For 10 point defects in crystals that contain molybdenum, the defect formation energy and density of states near the Fermi level given here were calculated with r2SCAN, using GPAW.

```
crystal     crystal structure                                                     defect  defect formation energy (eV)  DOS within 0.4 eV of the Fermi level (states/eV per atom)
W5Mo2C7                    Cm                           H interstitial, cell of 43 atoms                         0.625                                                       0.14
W4MoC5                     Cm                  C vacancy (site 5 of 5), cell of 29 atoms                         2.809                                                       0.23
TiTaMo2Si8               C222                               Mo vacancy, cell of 23 atoms                         3.045                                                       0.31
W2MoSi6                  C2/m        Si vacancy (next to 5 Si and 5 W), cell of 26 atoms                         2.837                                                       0.33
WMoN2                P6_3/mmc                                N vacancy, cell of 31 atoms                         1.707                                                       0.37
WMo3Si4Ge4               P4mm  Ge vacancy (next to 5 Ge, 4 Mo and 1 W), cell of 23 atoms                         1.746                                                       0.38
ReMoTe2S2                Imm2        S vacancy (next to 2 Mo and 1 Re), cell of 23 atoms                         3.909                                                       0.40
TiMoN2                   P3m1                 Mo vacancy (site 2 of 2), cell of 31 atoms                         0.928                                                       0.50
TaWMo                    I4mm                               Ta vacancy, cell of 26 atoms                         5.165                                                       0.60
AlWMo2                Heusler                        Al-on-Mo antisite, cell of 32 atoms                        −0.272                                                       0.81
```

The defect formation energy is highest for the Ta vacancy in TaWMo and lowest for the Al-on-Mo antisite in AlWMo2, with values of 5.165 eV and −0.272 eV. The defect formation energy does not follow the density of states near the Fermi level in any clear way here.